The table below holds 14 crystals of space group P-3m1 that contain oxygen. Its columns give the effective hole mass and maximum zone-centre phonon frequency without LO shift. The values come from calculations with PBEsol in VASP.

| crystal | hole mass (mₑ) | max. phonon at Γ, no LO shift (cm⁻¹) |
|---|---|---|
| ScAl3O6 | 0.8 | 754.3 |
| Hf2SnO6 | 1.0 | 594.2 |
| Gd2O3 | 1.0 | 472.4 |
| Mg4ZnCdO6 | 1.2 | 642.3 |
| MgZnO2 | 1.2 | 645.0 |
| Mg4ZnSnO6 | 1.5 | 631.5 |
| Nb2SnO6 | 1.6 | 670.6 |
| YAl2InO6 | 1.6 | 799.8 |
| LaYAl2O6 | 1.7 | 874.3 |
| GaCu2BiO4 | 1.8 | 690.0 |
| Ga2InBiO6 | 2.0 | 650.6 |
| Ce2ZrO6 | 2.2 | 562.0 |
| Mg2SiO4 | 3.2 | 962.3 |
| LaLuO3 | 5.8 | 544.1 |

For these crystals, the effective hole mass and the maximum zone-centre phonon frequency without LO shift appear unrelated. Mg2SiO4 has the highest maximum zone-centre phonon frequency without LO shift here, 962.3 cm⁻¹. Gd2O3 has the lowest, 472.4 cm⁻¹.